# Crystals that contain selenium: densities of states near the Fermi level

The densities of states near the Fermi level given here for 8 crystals that contain selenium are computed values. They come from LDA calculations carried out with GPAW with local orbitals. The geometries used here come from an earlier relaxation with rev-vdW-DF2. The mean atomic mass in the table comes from the formula alone. No calculation was needed for it.

| crystal | mean atomic mass (u) | DOS within 0.2 eV of the Fermi level (states/eV per atom) |
|---|---|---|
| BeGeTeSe (P-6m2) | 72.1 | 0.20 |
| ZnGeSeS (P-6m2) | 62.3 | 0.26 |
| CdSnTeSe (R3m) | 109.4 | 0.16 |
| TaSnSe4 (P2/m) | 102.6 | 0.46 |
| ZnSnTeSe (R3m) | 97.7 | 0.09 |
| HgSnTeSe (R3m) | 131.5 | 0.41 |
| Ga2Te2Se (R-3m) | 94.7 | 0.48 |
| GeSe2 (P6_3/mmc) | 76.9 | 0.53 |

The data give no sign of a systematic connection between mean atomic mass and density of states near the Fermi level. Consider ZnSnTeSe 0.09 states/eV per atom, CdSnTeSe 0.16 states/eV per atom, HgSnTeSe 0.41 states/eV per atom. Here one element is replaced by the next one down its group, and the density of states near the Fermi level increases every time.